Effective hole mass and volume per atom for a set of crystals that contain indium

In this exercise we examine 9 crystals that contain indium. The table reports their effective hole mass and volume per atom, each calculated with LDA as implemented in SIESTA. The volumes from LDA are usually a little smaller than the measured values, and the densities correspondingly a little too high.

```
crystal	structure	hole mass (mₑ)	volume per atom (Å³)
YSc2InN4	P1	0.37	12.11
ScInS3	P6_3/mmc	0.25	22.10
AlIn2AsP2	Cm	0.18	24.12
InBiSe3	R3m	0.32	26.17
ScInBN3	P3m1	0.64	9.56
Al2GaInO6	Cm	2.76	10.53
Ga4InAs2P3	R3m	0.13	21.88
Ga4In2As3P3	Cm	0.10	22.84
Sc4InN5	Immm	0.42	11.22
```

Of the crystals in the table, InBiSe3 has the largest volume per atom, at 26.17 Å³, and ScInBN3 the smallest, at 9.56 Å³. A larger effective hole mass is generally accompanied by a smaller volume per atom in this table.

The tendency does not hold in every case. Compare InBiSe3 and Ga4InAs2P3: the former has the larger effective hole mass (0.32 mₑ against 0.13 mₑ), but its volume per atom is larger (26.17 Å³ against 21.88 Å³). The mean volume per atom is 10.96 Å³ among the 3 crystals that contain nitrogen and 21.27 Å³ among the rest.